Change in volume per atom and distance to the site's neighbours of point defects in crystals that contain boron

We ran MACE-MPA-0 calculations in MACE for 19 point defects in crystals that contain boron and report their change in volume per atom and distance to the site's neighbours in the following table.

```
crystal       crystal structure                                                             defect  change in volume (%)  mean distance to neighbours (Å)
ScBAs2                       Cm                                         Cd-doped, cell of 36 atoms                   0.3                           3.0887
ScBO3                      R-3c                                         Ge-doped, cell of 40 atoms                   0.7                           1.7908
BN                  zinc blende                                         Zn-doped, cell of 54 atoms                   2.8                           1.8105
ThOs2B2                    Fddd                                         Zr-doped, cell of 30 atoms                  −1.3                           2.9758
YB2                      P6/mmm  C-doped, −1% biaxial strain in the (0001) plane, cell of 24 atoms                  −0.6                           1.8499
B4PN3                        Cm                                          C-doped, cell of 32 atoms                   1.2                           1.6428
K3Na3B2S6                   P-1                                         Se-doped, cell of 28 atoms                   1.8                           2.0007
YAl3B4O12                   R32                                         Zn-doped, cell of 40 atoms                   3.3                           2.0914
K3Ta3B2O12                P-62m                                         Zn-doped, cell of 40 atoms                   3.3                           1.8312
CoNiB2                     Amm2                                                             25% Au                   6.9                           2.3318
TaVBe2B2                  P-6m2                                         Mn-doped, cell of 24 atoms                  −0.9                           2.3309
B2PN                         Cm                                                           8.33% Zn                  12.1                           2.0739
Cr3MoB4                    Amm2                                                            16.7% W                   2.9                           2.2889
B3SbAs2                    Imm2                                         Ge-doped, cell of 30 atoms                   0.2                           2.1187
B6As                       R-3m                                         Te-doped, cell of 28 atoms                   1.5                           2.1372
Al3Ga4BAs4N4               P3m1                                         Se-doped, cell of 32 atoms                   0.7                           2.4354
GaB4P5                       Cm                                         Si-doped, cell of 30 atoms                   0.5                           2.0539
FeNiB2                     Amm2                                         Al-doped, cell of 24 atoms                   1.0                           2.2459
Ga4B2Sb3As3                P3m1                                                           8.33% Sn                   1.3                           2.7398
```

No clear tendency links the change in volume per atom to the distance to the site's neighbours in this table. At the top of the range in change in volume per atom sits B2PN with 8.33% Zn with 12.1 %, and at the bottom Zr-doped ThOs2B2 with −1.3 %. If we take only the 3 crystals that contain phosphorus, the mean change in volume per atom is 4.6 %, compared with 1.5 % for the remaining ones.